Calculated net spin moment per atom and work function of films that contain nitrogen

Calculations with PBEsol in CP2K gave the net spin moment per atom and work function of the 8 films that contain nitrogen shown below.

| crystal | crystal structure | film | net moment per atom (μB) | work function (eV) |
|---|---|---|---|---|
| Hf2VCN2(010) | Imm2 | 6.6 Å | 0.073 | 3.277 |
| TiCrN2(110) | P4/mmm | 8.3 Å | 0.669 | 3.367 |
| Ti2CrN3(001) | Immm | 8.8 Å | 0.374 | 3.414 |
| TiN(11-20) | WC type | 10.1 Å | 0.000 | 3.578 |
| Ti3CrCN3(010) | Cm | 4.5 Å | 0.058 | 3.698 |
| TaVN(100) | P4/nmm | 6.1 Å | 0.128 | 3.993 |
| NbVN2(100) | Imm2 | 7.1 Å | 0.193 | 4.086 |
| Ta2VN3(11-20) | – | 9 Å, V at the surface | 0.270 | 4.134 |

Of all entries, TiCrN2(110) has the largest net spin moment per atom, at 0.669 μB. TiN(11-20) has the smallest, at 0.000 μB. The data give no clear trend of net spin moment per atom with work function. Averaged over the 3 crystals that contain chromium, the net spin moment per atom is 0.367 μB. The remaining crystals average 0.133 μB.